Band gap, electron affinity and ionisation energy across a set of films that contain germanium

Using GPAW with LDA, the band gap, electron affinity and ionisation energy were calculated for 11 films that contain germanium, and the results are gathered in the table. The crystal structures had been relaxed beforehand with PBE.

```
crystal               crystal structure                     film  band gap (eV)  electron affinity (eV)  ionisation energy (eV)
GeSnO4(010)                        Cmmm                   13.3 Å            0.7                     7.1                    7.78
GeO2(0001)                       P3_221                    5.8 Å            2.0                     6.5                    8.49
SiGeO4(100)                        Cmmm                   12.3 Å            2.5                     5.8                    8.34
ZnGeP2(110)                       I-42d                    5.8 Å            0.3                     5.3                    5.61
BeGeAsP(11-20)                      R3m                    7.6 Å            0.3                     5.0                    5.32
SrCdGeTe4(100)                        –  13 Å, Te at the surface            0.5                     5.0                    5.54
Sr3Cd3Ge3Te8Se4(100)                  –  13 Å, Se at the surface            0.7                     4.9                    5.60
GeSn(110)                   zinc blende         11.0 Å, H-capped            0.2                     4.4                    4.60
GeTe(001)                          Pnma                    8.5 Å            0.7                     4.1                    4.78
SiGe(110)                   zinc blende          5.9 Å, H-capped            1.6                     3.2                    4.75
MgGeO3(0001)                        R-3                    4.6 Å            3.2                     2.2                    5.43
```

The ionisation energy spans from 4.60 eV for GeSn(110) up to 8.49 eV for GeO2(0001). Broadly, crystals with a higher ionisation energy also tend to have a larger electron affinity.

Not every crystal follows this pattern. Compare MgGeO3(0001) and GeSn(110), whose ionisation energy values are 5.43 eV and 4.60 eV, respectively. Although the ionisation energy of MgGeO3(0001) is higher, its electron affinity (2.2 eV) is smaller than that of GeSn(110) (4.4 eV). The mean ionisation energy is 7.51 eV among the 4 crystals that contain oxygen and 5.17 eV among the rest.